# Table of formation energy, mean nearest-neighbour distance and elastic constant C11: crystals that contain silicon

This table holds calculated formation energy, mean nearest-neighbour distance and elastic constant C11 for 11 crystals that contain silicon. The calculations were done in CP2K at the LDA level.

<table>
<tr><th>crystal</th><th>structure</th><th>formation energy (eV/atom)</th><th>mean nearest-neighbour distance (Å)</th><th>C11 (GPa)</th></tr>
<tr><td>SiPbSb2</td><td>R3m</td><td>0.2595</td><td>2.6437</td><td>35.41</td></tr>
<tr><td>SiSnSb2</td><td>R3m</td><td>0.2690</td><td>2.6285</td><td>58.71</td></tr>
<tr><td>SiSn</td><td>wurtzite</td><td>0.1518</td><td>2.5572</td><td>131.04</td></tr>
<tr><td>CdSiSe2</td><td>P-6m2</td><td>−0.0688</td><td>2.5010</td><td>70.36</td></tr>
<tr><td>Si5Sn3</td><td>P-4m2</td><td>0.1373</td><td>2.4859</td><td>141.56</td></tr>
<tr><td>SiGe9</td><td>R3m</td><td>0.0089</td><td>2.4043</td><td>159.33</td></tr>
<tr><td>SiGe</td><td>P-6m2</td><td>0.0277</td><td>2.3560</td><td>178.85</td></tr>
<tr><td>CdSiS2</td><td>P-6m2</td><td>−0.2701</td><td>2.3404</td><td>82.38</td></tr>
<tr><td>CoSi</td><td>P2_13</td><td>−0.6507</td><td>2.2813</td><td>414.10</td></tr>
<tr><td>Si2GeC</td><td>P-4m2</td><td>0.3008</td><td>2.0462</td><td>163.02</td></tr>
<tr><td>SiCO4</td><td>F-43m</td><td>−1.8685</td><td>1.3976</td><td>239.65</td></tr>
</table>

Of the crystals in the table, CoSi has the highest elastic constant C11 (414.10 GPa) and SiPbSb2 the lowest (35.41 GPa). As a rule, the mean nearest-neighbour distance is smaller where the elastic constant C11 is higher, though the rule is not strict. Compare Si5Sn3 with CdSiS2. The elastic constant C11 of Si5Sn3 is higher (141.56 GPa against 82.38 GPa), while its mean nearest-neighbour distance is larger (2.4859 Å against 2.3404 Å), contrary to the tendency.